**A table of mean nearest-neighbour distance, minimum direct gap and formation energy for crystals that contain indium**

This table gives calculated values of mean nearest-neighbour distance, minimum direct gap and formation energy for 17 crystals that contain indium. The calculations were done with LDA in CP2K 2026.2.

```
crystal	structure	mean nearest-neighbour distance (Å)	minimum direct gap (eV)	formation energy (eV/atom)
Sc2GaInO6	P-6m2	2.017	2.66	-2.84
YInCu2O4	C2/m	1.903	1.21	-1.92
VInPb2O6	Pmm2	1.946	1.15	-1.87
Sc3Al2InN6	C2	2.099	1.69	-1.65
La2Sc2InN5	C2/m	2.295	0.78	-1.46
Y2GaInS6	P-6m2	2.488	0.33	-1.40
Al2GaInS6	R3	2.381	1.75	-0.96
NaInSe2	I4/mcm	2.757	1.26	-0.78
In2S3	R-3m	2.558	0.73	-0.69
Al3GaInP5	R3m	2.360	1.25	-0.49
Al2Ga3InP6	P3m1	2.353	1.14	-0.44
AlGa2InP4	P-42m	2.374	1.35	-0.41
AlGa2InAs4	Pm	2.455	0.48	-0.33
In2HgTe4	I-4	2.795	0.51	-0.29
GaIn2P3	I-4m2	2.444	0.71	-0.27
InP	zinc blende	2.529	0.51	-0.22
In5AsP4	Imm2	2.536	0.28	-0.22
```

There is a tendency here: the higher the formation energy, the larger the mean nearest-neighbour distance. It does not hold for every pair. Not every pair follows this. The mean nearest-neighbour distance of GaIn2P3 (2.444 Å) is smaller than that of NaInSe2 (2.757 Å), even though GaIn2P3 has a higher formation energy, -0.27 eV/atom against -0.78 eV/atom. The mean nearest-neighbour distance ranges from 1.903 Å for YInCu2O4 up to 2.795 Å for In2HgTe4.